### Density and volume per atom of crystals that contain germanium

For this table we took 18 crystals that contain germanium and ran MS2 calculations in VASP 6.6.1 to get their density and volume per atom. Unlike the other columns, the mean atomic mass needed no calculation, since the formula fixed it.

| crystal | structure | mean atomic mass (u) | density (g/cm³) | volume per atom (Å³) |
|---|---|---|---|---|
| Mg2GeO4 | spinel | 26 | 4.3 | 10.1 |
| Si2GeC | P-4m2 | 35 | 3.9 | 14.9 |
| CaGeSn2O6 | P4/mmm | 45 | 5.7 | 12.9 |
| GeSnO3 | cubic perovskite | 48 | 6.2 | 12.8 |
| SiGe | Ama2 | 50 | 3.9 | 21.4 |
| SiGe7 | Pmm2 | 67 | 4.9 | 22.6 |
| SiGe7 | Cmm2 | 67 | 4.9 | 22.5 |
| Si3Ge5Sn2 | I-4m2 | 68 | 4.7 | 24.0 |
| GeSe | rock salt | 76 | 5.8 | 21.7 |
| Ge2TeS | P4/mmm | 76 | 5.5 | 22.9 |
| Ge5Sn2C | P3m1 | 77 | 5.7 | 22.5 |
| Si3Ge3Sn4 | Imm2 | 78 | 4.9 | 26.4 |
| Ge6TeSe5 | C2/m | 80 | 5.9 | 22.4 |
| CdGeSe2 | P4/mmm | 86 | 6.4 | 22.1 |
| Si3Ge6SnPb2 | P31m | 88 | 5.7 | 25.7 |
| Ge5Sn3 | P3m1 | 90 | 5.5 | 27.2 |
| GeSn2Te3 | P-3m1 | 115 | 6.6 | 29.1 |
| Ge5Pb3 | P3m1 | 123 | 7.0 | 29.2 |

Of all the crystals, Ge5Pb3 had the largest volume per atom, 29.2 Å³, and Mg2GeO4 had the smallest volume per atom, 10.1 Å³. On the whole, mean atomic mass and volume per atom moved together here. Where the mean atomic mass was higher, the volume per atom was mostly larger. One exception was CdGeSe2 against Si3Ge5Sn2. CdGeSe2 had the higher mean atomic mass (86 u against 68 u), yet its volume per atom was smaller, 22.1 Å³ against 24.0 Å³.